The data cover 17 crystals that contain arsenic. For each one the table gives the band gap, effective hole mass and effective electron mass. We calculated them with PBEsol, using VASP 6.6.1.

```
crystal	structure	band gap (eV)	hole mass (mₑ)	electron mass (mₑ)
AlGaInAs3	Pc	0.46	0.088	0.034
AlGaIn2As3P	Cm	0.45	0.093	0.040
YAsO4	I4_1/a	3.77	1.743	0.480
Mg3AsP	Cmme	0.43	0.466	0.285
Al6AsP5	P3m1	1.15	0.382	0.317
Al4Ga2Sb5As	Cm	0.47	0.135	0.071
Na3AsSe4	I-43m	0.38	0.726	0.437
Al2GaCd3As3Se3	Cm	0.77	0.153	0.065
AlGa2BAs4	Cm	0.48	0.143	0.307
MgZnAsI	P3m1	0.38	0.369	0.156
Al4GaInAs6	C222	1.14	0.181	0.080
ZnBeSi2As4	I-42m	0.41	0.179	0.155
ScNiAs	half-Heusler	0.47	0.307	1.014
Al7As3P4	R3m	1.09	0.376	0.325
Ca6As2Br3Cl3	Pmmm	1.52	0.358	0.371
Al8Sb3As2P3	Pm	0.57	0.249	0.287
Al3GaAsP3	R3m	1.28	0.290	0.327
```

ScNiAs has the largest effective electron mass in the table, 1.014 mₑ. AlGaInAs3 has the smallest effective electron mass, 0.034 mₑ. As a rule of thumb, a larger effective electron mass comes with a larger effective hole mass in this table. Some crystals do not follow it. ScNiAs is an exception. Its effective electron mass is larger than that of Mg3AsP (1.014 mₑ against 0.285 mₑ). Yet its effective hole mass is smaller: 0.307 mₑ against 0.466 mₑ. Mean effective electron mass: 0.051 mₑ for the 3 crystals that contain indium, 0.328 mₑ for the others.